PBEsol calculations with VASP 6.6.1 were performed for 16 crystals of four elements, and the resulting density of states near the Fermi level and volume per atom are given in the table. The values of the mean atomic mass are derived from the composition alone and are not results of the calculations.

```
crystal             DOS within 0.2 eV of the Fermi level (states/eV per atom)  volume per atom (Å³)  mean atomic mass (u)
TaMoSi3Ge (Amm2)                                                         0.27                  14.2                 72.30
HfNb2VC4 (R3m)                                                           0.41                  10.7                 57.91
HfTi2MoN4 (P4/mmm)                                                       0.49                  10.1                 53.28
NbNiSi2Ge2 (C2)                                                          0.69                  14.6                 58.84
GaB2SbN4 (Amm2)                                                          0.11                   9.8                 33.64
SrLiMnAs2 (I-4m2)                                                        0.34                  19.6                 59.87
TaCr2CN2 (P3m1)                                                          0.35                   9.0                 54.16
Ti2Ta2CN (P3m1)                                                          0.67                  12.9                 80.61
Ni4CuAuSn2 (Amm2)                                                        0.59                  13.6                 91.59
CoCuBC (Amm2)                                                            0.53                   8.1                 36.33
Co6GeSnC2 (P4/mmm)                                                       0.87                  10.5                 56.90
ZrHf2SiC2 (P3m1)                                                         0.26                  14.4                 83.39
NiCu3Ag2Sn2 (Amm2)                                                       0.40                  15.1                 87.81
HfNb2NiSi4 (Pm)                                                          0.39                  14.8                 66.92
In2NiAgPd (P3m1)                                                         0.52                  17.7                100.52
ScZrNi3Ru3 (P-4m2)                                                       1.01                  13.7                 76.93
```

Crystals with a higher mean atomic mass tend to show a larger volume per atom as well. This tendency is not followed by Ni4CuAuSn2 and SrLiMnAs2. Although the mean atomic mass of Ni4CuAuSn2 is higher (91.59 u against 59.87 u), its volume per atom of 13.6 Å³ is smaller than the 19.6 Å³ of SrLiMnAs2. Ti2Ta2CN and NbNiSi2Ge2 do not follow the tendency either. With 80.61 u against 58.84 u, the mean atomic mass of Ti2Ta2CN is higher, but its volume per atom is smaller (12.9 Å³ against 14.6 Å³). The 4 crystals that contain nitrogen show a mean volume per atom of 10.4 Å³, compared with 13.9 Å³ for the remaining ones.